**Formation energy, density and volume per atom of crystals of three elements**

We ran r2SCAN calculations in VASP 6.6.1 on 17 crystals of three elements, and what you see in the table are the resulting formation energy, density and volume per atom. The mean atomic mass isn't something we calculated. It follows directly from the formula.

```
crystal,structure,mean atomic mass (u),formation energy (eV/atom),density (g/cm³),volume per atom (Å³)
Pt6Si2Ge,Cmcm,144,-0.6577,15.1,15.9
Ta3Al2W3,R32,144,-0.1379,14.6,16.3
La3Zn2Ag,P-3m1,109,-0.3090,6.7,27.0
InCo4Bi,P-6m2,93,0.4950,10.4,14.9
Pd6SiGe2,P-6,90,-0.5770,10.1,14.8
In4Ni7Au,P2/m,89,-0.0764,10.5,14.1
LaGa3Cu,I4mm,82,-0.6140,7.2,19.1
Al4CoIr2,R-3m,79,-0.8130,9.2,14.3
AlCu2Ag,F-43m,65,-0.0516,8.0,13.7
Zr2CO,P6_3/mmc,53,-1.9754,6.8,12.8
TaFeO4,Cmcm,50,-2.3258,6.4,13.0
InAsO4,Cmmm,42,-1.4826,6.4,11.0
B5As4P,R3m,38,-0.1715,4.8,13.3
CoNi4Si10,R-3m,38,-0.3847,5.0,12.8
ZrTi2C3,Immm,37,-0.9823,5.5,11.2
V4CN3,Pm-3m,32,-1.0329,6.1,8.7
Si8Ge3C5,Pm,31,0.4017,3.9,13.4
```

So mean atomic mass and density tend to rise together, and a higher mean atomic mass generally means a higher density. If you compare La3Zn2Ag with Al4CoIr2, it goes against the trend. La3Zn2Ag has the higher mean atomic mass (109 u against 79 u), and still its density (6.7 g/cm³) is lower than that of Al4CoIr2 (9.2 g/cm³). The density of La3Zn2Ag is lower than that of Al4CoIr2, even with heavier atoms. That comes down entirely to space: the volume per atom is 27.0 Å³ for La3Zn2Ag and 14.3 Å³ for Al4CoIr2. The density spans from 3.9 g/cm³ for Si8Ge3C5 up to 15.1 g/cm³ for Pt6Si2Ge.